Crystals that contain nitrogen: calculated band gap and effective electron mass

For 12 crystals that contain nitrogen, the band gap and effective electron mass given below were computed with Quantum ESPRESSO at the PBEsol level.

| crystal | band gap (eV) | electron mass (mₑ) |
|---|---|---|
| SiC3N4 (Pm) | 1.3 | 0.75 |
| KCNO (R3m) | 4.4 | 0.67 |
| Sc3GaIn2N6 (P2/m) | 1.3 | 0.49 |
| Ca6AsPN2 (Pmn2_1) | 1.0 | 0.40 |
| Sc5Al3N8 (R-3m) | 0.4 | 0.32 |
| MgAl4GeN6 (Cm) | 3.2 | 0.29 |
| ScAl6Ga4InN12 (P1) | 2.7 | 0.26 |
| YScAl2N4 (Cmmm) | 0.7 | 0.22 |
| Mg4AsNCl2 (I-4m2) | 1.2 | 0.20 |
| Ga3AlN4 (R3m) | 2.1 | 0.19 |
| Zn2SiSnN4 (Pc) | 1.3 | 0.19 |
| YGaInN3 (Imm2) | 0.7 | 0.11 |

Of all entries, SiC3N4 shows the largest effective electron mass, 0.75 mₑ, whereas the effective electron mass of YGaInN3, 0.11 mₑ, is the smallest. No consistent trend connects the effective electron mass with the band gap in the present data.